Calculated minimum direct gaps for crystals of space group C2/c that contain oxygen

For 11 crystals of space group C2/c that contain oxygen we computed the minimum direct gaps with r2SCAN in VASP 6.6.1, and the results are collected in the table. We did not relax the structures with the same method. They had been relaxed with PBE before these calculations. The mean atomic mass is not a calculated property here. It is taken straight from the composition given by the formula.

```
crystal,mean atomic mass (u),minimum direct gap (eV)
CO2,14.7,7.683
Li2CO3,12.3,5.860
YTaO4,55.6,4.682
Li2ZrO3,25.5,4.439
Ta2O5,63.1,3.655
MgGeO3,29.0,3.152
Nb2O5,38.0,3.089
KBiO2,70.0,2.209
V2O5,26.0,1.704
InAuO3,72.0,1.639
ScAuO3,58.0,1.325
```

- A smaller minimum direct gap is usually found in the crystals with a higher mean atomic mass, although not in every case.
- The tendency does not hold for Ta2O5 and V2O5. The mean atomic mass of Ta2O5 is higher, 63.1 u compared with 26.0 u, but its minimum direct gap, 3.655 eV, is larger than that of V2O5, 1.704 eV.
- Sorted from the largest minimum direct gap to the smallest minimum direct gap, the list starts with CO2 at 7.683 eV and ends with ScAuO3 at 1.325 eV.
- The series V2O5 1.704 eV, Nb2O5 3.089 eV, Ta2O5 3.655 eV replaces one element by the one below it in its group, and the minimum direct gap goes up every time.
- A similar mean atomic mass does not mean a similar minimum direct gap. Li2ZrO3 and V2O5 have 25.5 u and 26.0 u for the mean atomic mass, but 4.439 eV and 1.704 eV for the minimum direct gap.